Here are band gaps for 18 crystals that contain barium. The calculations used PBEsol and were carried out in Quantum ESPRESSO. Unlike the other columns, the mean atomic mass needs no calculation. It is fixed by the formula.

| crystal | structure | mean atomic mass (u) | band gap (eV) |
|---|---|---|---|
| BaTiB2O6 | R-3 | 30 | 2.6 |
| Ba2SrTi3O9 | P4/mmm | 43 | 1.8 |
| BaZrFe2O6 | P4/mmm | 44 | 0.0 |
| BaYCrCuO5 | P4mm | 47 | 0.0 |
| Ba3ZrTi2O9 | Cmm2 | 50 | 2.2 |
| K2BaSnO4 | C2/m | 50 | 1.7 |
| BaSrNb2O6 | P4/mmm | 51 | 0.0 |
| BaMoO3 | cubic perovskite | 56 | 0.0 |
| BaF2 | Pnma | 58 | 7.0 |
| Ba2ScTaO6 | Pmm2 | 60 | 1.2 |
| Ba3MoO6 | C2/m | 60 | 2.0 |
| BaZr2PbO6 | I4mm | 62 | 3.3 |
| Ba4ICl3F4 | I4mm | 72 | 4.6 |
| Ba2TaBiO6 | Amm2 | 76 | 0.5 |
| BaMnSb2 | I4/mmm | 109 | 0.0 |
| BaLaAg4 | F-43m | 118 | 0.0 |
| BaAuSb | P6_3/mmc | 152 | 0.0 |
| BaPt | NiAs type | 166 | 0.0 |

The mean atomic masses and the band gaps in this table are not clearly related.